### Values of ionisation energy, electron affinity and band gap for sheets that contain selenium

The table lists ionisation energy, electron affinity and band gap for 12 sheets that contain selenium. All values were calculated with rev-vdW-DF2 in VASP 6.6.1. Before these calculations, all crystal structures had been relaxed with PBE+D3(BJ).

```
crystal            form  ionisation energy (eV)  electron affinity (eV)  band gap (eV)
GeAsSe         2 layers                   5.747                   4.151            1.6
ReSeS          2 layers                   5.429                   4.170            1.3
WMoSe4         3 layers                   5.140                   4.182            1.0
GaSe           2 layers                   5.680                   4.263            1.4
MoSe2          4 layers                   5.159                   4.335            0.8
Bi2Te2Se       2 layers                   5.254                   4.789            0.5
InSe           2 layers                   5.811                   4.862            0.9
HfSe2          3 layers                   5.637                   5.269            0.4
ZrHf2Se6       2 layers                   5.640                   5.311            0.3
ZrHf3Se7S      2 layers                   5.692                   5.314            0.4
Zr2HfSe6       2 layers                   5.653                   5.371            0.3
GeSnSe4    single layer                   5.912                   5.715            0.2
```

In general, the larger the electron affinity, the smaller the band gap. Compare GaSe and ReSeS. The electron affinity is larger for GaSe (4.263 eV) than for ReSeS (4.170 eV). The band gap is larger for GaSe (1.4 eV) than for ReSeS (1.3 eV).